Crystals that contain copper, mean nearest-neighbour distance and density

For 13 crystals that contain copper, mean nearest-neighbour distance and density were calculated with MACE-MPA-0 in MACE 0.3.16, and the table gives the results. Unlike the other columns, mean atomic mass is taken from the formula, not calculated.

| crystal | structure | mean nearest-neighbour distance (Å) | density (g/cm³) | mean atomic mass (u) |
|---|---|---|---|---|
| CeCuBi | half-Heusler | 2.9171 | 9.0 | 138 |
| Ti3Cu | Cu3Au type | 2.8043 | 5.5 | 52 |
| TiCu2Au | P4/mmm | 2.6555 | 10.6 | 93 |
| BaNiCuAs2 | I-4m2 | 2.6177 | 6.5 | 82 |
| Cu3Pt | Imm2 | 2.6094 | 12.3 | 96 |
| CuW | P4/nmm | 2.5780 | 14.6 | 124 |
| Cu4Ag | C2/m | 2.5560 | 9.0 | 72 |
| MnCuAs | P4/nmm | 2.5513 | 7.3 | 64 |
| Al3CoCu3 | Imm2 | 2.5017 | 6.1 | 47 |
| CuSe | wurtzite | 2.3909 | 5.6 | 71 |
| Na2Cu2TeO6 | C2/m | 2.0409 | 4.6 | 36 |
| Zn4CuO5 | I-4m2 | 1.9974 | 5.4 | 41 |
| PrCuO2 | R-3m | 1.9690 | 5.5 | 59 |

At the ends of the mean nearest-neighbour distance range stand PrCuO2, with 1.9690 Å, and CeCuBi, with 2.9171 Å. Crystals with a larger mean nearest-neighbour distance mostly have a higher mean atomic mass as well.

Ti3Cu and CuW go against this tendency. The mean nearest-neighbour distance of Ti3Cu is 2.8043 Å and that of CuW is 2.5780 Å, but the mean atomic mass of Ti3Cu, 52 u, is lower than that of CuW, 124 u. For CuW and Cu4Ag the mean nearest-neighbour distances are nearly equal, 2.5780 Å and 2.5560 Å, while the mean atomic masses differ clearly, 124 u and 72 u.